Below are 10 crystals of two elements. The columns give their phonon-limited resistivity at 300 K and volume per atom. These values come from PBEsol calculations in the unnamed plane-wave code. Unlike the other values, the mean atomic mass is not computed. It comes from the formula alone.

| crystal | resistivity from phonons at 300 K (μΩ cm) | volume per atom (Å³) | mean atomic mass (u) |
|---|---|---|---|
| YIn3 (Cu3Au type) | 13 | 23.790 | 108.3 |
| ZrSi (Cmcm) | 12 | 17.243 | 59.7 |
| Nb3Pd (Cmmm) | 18 | 16.669 | 96.3 |
| Ti2Ge (P-62m) | 34 | 15.873 | 56.1 |
| NbRe2 (I4/mmm) | 15 | 15.520 | 155.1 |
| TiMo5 (P4/mmm) | 6 | 15.317 | 87.9 |
| Ir2P (antifluorite) | 4 | 14.116 | 138.5 |
| V3Mo (Cmcm) | 21 | 13.487 | 62.2 |
| VSi2 (P6_422) | 48 | 12.441 | 35.7 |
| NbN (Cm) | 68 | 11.676 | 53.5 |

The phonon-limited resistivity at 300 K ranges from 4 μΩ cm to 68 μΩ cm. The low end is Ir2P. The high end is NbN. Crystals with a higher phonon-limited resistivity at 300 K mostly have a lower mean atomic mass. This is a tendency, not a strict rule. An exception: Nb3Pd has a phonon-limited resistivity at 300 K of 18 μΩ cm, above the 12 μΩ cm of ZrSi. Its mean atomic mass, 96.3 u, is higher than the 59.7 u of ZrSi.